Table of density of states near the Fermi level and work function for films with (10-10) faces

This table contains density of states near the Fermi level and work function of 17 films with (10-10) faces, computed at the PBEsol level with CP2K 2026.2. The crystal structures had been relaxed beforehand with r2SCAN.

| crystal | crystal structure | film | DOS within 0.2 eV of the Fermi level (states/eV per atom) | work function (eV) |
|---|---|---|---|---|
| InAuO2(10-10) | R-3m | 4.8 Å | 0.958 | 5.59 |
| NiAs(10-10) | NiAs type | 9.4 Å | 0.706 | 4.89 |
| Cu3Ge(10-10) | P6_3/mmc | 13.6 Å | 0.341 | 4.81 |
| PdTe(10-10) | NiAs type | 3.6 Å | 0.611 | 4.70 |
| Nb2Al3Cu(10-10) | P6_3/mmc | 8.8 Å | 0.633 | 4.36 |
| Ta2AlC(10-10) | P6_3/mmc | 13.3 Å | 0.467 | 4.32 |
| NbMo2(10-10) | P-3m1 | 3.9 Å | 1.222 | 4.32 |
| Ti3In3Ir2(10-10) | P-62m | 19.0 Å | 0.555 | 4.26 |
| RhPb(10-10) | P6/mmm | 13.1 Å | 0.637 | 4.06 |
| ZrAl2(10-10) | P6_3/mmc | 4.6 Å | 0.889 | 3.94 |
| Ta2C(10-10) | CdI2 type | 8.0 Å | 0.850 | 3.80 |
| HfN(10-10) | NiAs type | 13.5 Å | 0.339 | 3.74 |
| Zr2TaC3(10-10) | P-3m1 | 5.6 Å | 0.371 | 3.72 |
| ScOs2(10-10) | P6_3/mmc | 8.9 Å | 1.160 | 3.63 |
| CaMg2(10-10) | P6_3/mmc | 5.4 Å | 0.710 | 2.85 |
| BaMo3Se3(10-10) | P6_3/m | 7.7 Å | 0.389 | 2.62 |
| BaMg2(10-10) | P6_3/mmc | 5.7 Å | 0.856 | 2.25 |

Of the listed crystals, NbMo2(10-10) has the highest density of states near the Fermi level, at 1.222 states/eV per atom, and HfN(10-10) the lowest, at 0.339 states/eV per atom. Within this set, the density of states near the Fermi level and the work function vary without a clear connection. Although the density of states near the Fermi level is almost equal for NiAs(10-10) (0.706 states/eV per atom) and CaMg2(10-10) (0.710 states/eV per atom), the work function differs clearly, at 4.89 eV against 2.85 eV.